Listed are 10 crystals of space group Cmcm and their Young's modulus and transverse speed of sound. The calculations used MACE-MPA-0 and were carried out in MACE.

| crystal | Young's modulus (GPa) | transverse speed of sound (km/s) |
|---|---|---|
| ZrTiGe | 163 | 3.17 |
| FeNi2 | 231 | 3.24 |
| AlPtRu | 176 | 2.27 |
| SrCaZnN2 | 91 | 2.94 |
| ThPt | 61 | 1.22 |
| MgHf2O5 | 163 | 2.99 |
| CsBaI3 | 12 | 1.09 |
| CsAgO | 20 | 1.27 |
| V3Mo | 114 | 2.33 |
| K2AgBi | 23 | 1.42 |

The Young's modulus ranges from 12 GPa for CsBaI3 to 231 GPa for FeNi2. As a rule here, the Young's modulus is higher in crystals whose transverse speed of sound is higher. Not every crystal fits. SrCaZnN2 has the higher transverse speed of sound (2.94 km/s, against 2.27 km/s for AlPtRu) but the lower Young's modulus (91 GPa, against 176 GPa).